# Calculated mean nearest-neighbour distance and density for crystals of space group P-62m that contain nitrogen

For 7 crystals of space group P-62m that contain nitrogen, we compute the mean nearest-neighbour distance and density with PET-OMAD-S, using UPET, and collect the results in the table below. We obtain the mean atomic mass from the formula, not from the calculations.

| crystal | mean nearest-neighbour distance (Å) | density (g/cm³) | mean atomic mass (u) |
|---|---|---|---|
| Nb2VN3 | 2.1192 | 7.89 | 46.5 |
| NbVN2 | 2.1281 | 7.44 | 43.0 |
| Nb2RuN3 | 2.1616 | 8.89 | 54.8 |
| Nb2MoN3 | 2.1648 | 8.77 | 54.0 |
| TaNb2N3 | 2.1881 | 10.83 | 68.1 |
| Ta4Ru2C3N3 | 2.1918 | 13.26 | 83.7 |
| Hf3S3N2 | 2.4032 | 8.93 | 82.5 |

Of all the crystals here, Hf3S3N2 shows the largest mean nearest-neighbour distance, at 2.4032 Å, while Nb2VN3 shows the smallest mean nearest-neighbour distance, at 2.1192 Å. The mean nearest-neighbour distance and the mean atomic mass mostly rise together: a larger mean nearest-neighbour distance usually comes with a higher mean atomic mass. NbVN2 does not follow this trend. Its mean nearest-neighbour distance is larger than that of Nb2VN3 (2.1281 Å against 2.1192 Å), but its mean atomic mass is lower (43.0 u against 46.5 u).